**Outward shift of the neighbours and maximum shift of a host atom for a set of point defects in crystals that contain arsenic**

For this exercise I calculated the outward shift of the neighbours and maximum shift of a host atom of 9 point defects in crystals that contain arsenic with GFN1-xTB, running tblite, and collected the results in the table below.

```
crystal,crystal structure,defect,mean outward shift of neighbours (Å),max. shift of a host atom (Å)
AlGa2As3,Imm2,"As vacancy (next to 1 Al and 3 Ga), −1% biaxial strain in the (001) plane, cell of 29 atoms",-0.5,0.873
GaAlAs2,R3m,"As vacancy (next to 4 Ga), cell of 31 atoms",-0.4,0.776
GaAs,zinc blende,"As vacancy, cell of 53 atoms",-0.2,0.688
Al2In3As4P,R3m,"P-on-As antisite (next to 1 Al and 3 In), cell of 30 atoms",-0.1,0.536
AlGa5As4P2,R3,"Al-on-Ga antisite (next to 4 As), cell of 24 atoms",-0.1,0.083
In2AsP,I-42d,"P-on-As antisite, cell of 32 atoms",0.0,0.045
Al2AsP,P-4m2,"Al-on-P antisite, cell of 32 atoms",0.0,0.260
Al5AsP4,Imm2,"P-on-Al antisite (next to 2 As and 2 P), cell of 30 atoms",0.1,0.407
Al6SbAs3P2,Cm,"Sb-on-P antisite, cell of 36 atoms",0.2,0.258
```

In most cases, the crystals whose maximum shift of a host atom is larger are those whose outward shift of the neighbours is smaller. Compare the P-on-Al antisite in Al5AsP4 with the Al-on-Ga antisite in AlGa5As4P2: with maximum shift of a host atom values of 0.407 Å and 0.083 Å, the maximum shift of a host atom of the P-on-Al antisite in Al5AsP4 is larger. Its outward shift of the neighbours, however, is larger, at 0.1 Å against -0.1 Å.

No crystal in the table has a maximum shift of a host atom above that of the As vacancy in AlGa2As3 (0.873 Å) or below that of the P-on-As antisite in In2AsP (0.045 Å). I split the table into the 6 crystals that contain phosphorus and the remaining ones. Their mean maximum shifts of a host atom are 0.265 Å and 0.779 Å.